### Calculated linear thermal expansion coefficient at 300 K and birefringence for crystals that contain oxygen

Below are linear thermal expansion coefficient at 300 K and birefringence of 10 crystals that contain oxygen. All values were calculated in VASP with PBEsol.

```
crystal	structure	linear thermal expansion at 300 K (×10⁻⁶/K)	birefringence, extraordinary less ordinary index
TiZnO3	R-3	9	-0.240
SrSb2O6	P-31m	6	-0.182
Zr3HfO8	I-42m	11	-0.121
CaMo2PbO8	I-4	14	-0.056
BaW2PbO8	I-4	15	-0.032
CaO	rock salt	12	0.000
Mg3ZnO4	Pm-3m	11	0.000
SrO	rock salt	13	0.000
LiLuO2	I4_1/amd	9	0.021
LaLuV2O8	I-4m2	4	0.210
```

Of all entries, LaLuV2O8 has the highest birefringence and TiZnO3 the lowest birefringence, at 0.210 and -0.240. Across the table, birefringence and linear thermal expansion coefficient at 300 K vary without a clear relation.